## Results for crystals of four elements: density and Young's modulus

For 8 crystals of four elements, the density and Young's modulus were calculated with MACE-MPA-0, using MACE, and are summarised in the table. It should be kept in mind that some of these crystals are known only from calculations. Whether all of them can be made is not shown here.

| crystal | structure | density (g/cm³) | Young's modulus (GPa) |
|---|---|---|---|
| Pt3IrSi2Ge2 | Pm | 12.9 | 171.85 |
| LaInRh2Sn | I4mm | 8.4 | 36.31 |
| Lu2ScTaO7 | Ama2 | 8.3 | 218.88 |
| Zr2InBiTe2 | P-4m2 | 8.3 | 99.27 |
| Zr2Nb3Si2N3 | Cm | 6.8 | 153.49 |
| ZrZn4Sb2As2 | P4/mmm | 6.0 | 48.90 |
| HfTi2MoO8 | C2/m | 5.9 | 224.92 |
| MgZnPb2Sb4 | I-4 | 5.9 | 24.89 |

No consistent tendency linking the density to the Young's modulus is observed in the table. Nearly equal values of the density are found for ZrZn4Sb2As2 and HfTi2MoO8 (6.0 g/cm³, 5.9 g/cm³), but the Young's modulus is clearly different (48.90 GPa against 224.92 GPa).